For 7 crystals that contain lead, the maximum zone-centre phonon frequency without LO shift and band gap given below were calculated with PBE+rVV10L using VASP.

| crystal | structure | max. phonon at Γ, no LO shift (cm⁻¹) | band gap (eV) |
|---|---|---|---|
| HfPbO3 | cubic perovskite | 562 | 2.40 |
| PbZrO3 | cubic perovskite | 537 | 2.31 |
| PbTiO3 | cubic perovskite | 474 | 1.60 |
| SnPbO3 | cubic perovskite | 655 | 1.15 |
| PbSe | rock salt | 48 | 0.32 |
| La3Pb | Cu3Au type | 103 | 0.00 |
| SnPb3Se4 | Pm-3m | 97 | 0.00 |

Averaged over the 4 crystals that contain oxygen, the band gap is 1.86 eV, compared with 0.11 eV for the remaining entries. A larger band gap tends to go with a higher maximum zone-centre phonon frequency without LO shift, although not in every case. Take PbZrO3 and SnPbO3. The band gap of PbZrO3 is larger, 2.31 eV against 1.15 eV, but its maximum zone-centre phonon frequency without LO shift, 537 cm⁻¹, is lower than that of SnPbO3, 655 cm⁻¹.